### Calculated transverse speed of sound, longitudinal speed of sound and Poisson's ratio of crystals of space group C2/c

Below are the transverse speed of sound, longitudinal speed of sound and Poisson's ratio of 16 crystals of space group C2/c. All values were calculated at the MACE-MPA-0 level with MACE.

| crystal | transverse speed of sound (km/s) | longitudinal speed of sound (km/s) | Poisson's ratio |
|---|---|---|---|
| YSc2In2N5 | 4.2 | 7.14 | 0.24 |
| SiGe2SnO8 | 4.7 | 8.10 | 0.25 |
| LaNbSe4 | 1.5 | 3.28 | 0.36 |
| PtP2 | 3.2 | 5.69 | 0.27 |
| Na2Al3AgO6 | 3.9 | 7.28 | 0.29 |
| MgZnSi2O6 | 4.2 | 7.04 | 0.23 |
| LuYSi2O7 | 3.6 | 6.77 | 0.31 |
| In2CuSn2 | 1.2 | 2.84 | 0.39 |
| FeH2SeO5 | 2.3 | 4.51 | 0.32 |
| Fe2Pd | 2.1 | 4.68 | 0.38 |
| ZrHfTiN3 | 3.8 | 7.00 | 0.29 |
| Fe4B3 | 4.4 | 7.55 | 0.24 |
| ScInSi2O7 | 4.0 | 7.63 | 0.31 |
| YScSi2O7 | 4.1 | 7.94 | 0.32 |
| NiPd3 | 2.3 | 4.65 | 0.34 |
| LaScO3 | 3.6 | 6.46 | 0.28 |

Crystals with a higher longitudinal speed of sound tend to have a higher transverse speed of sound as well, although the trend is not strict. An exception is ScInSi2O7: its longitudinal speed of sound (7.63 km/s) is higher than that of YSc2In2N5 (7.14 km/s), yet its transverse speed of sound (4.0 km/s) is lower than that of YSc2In2N5 (4.2 km/s). Averaged over the 5 crystals that contain silicon, the transverse speed of sound is 4.1 km/s. For the rest of the table the mean is 3.0 km/s.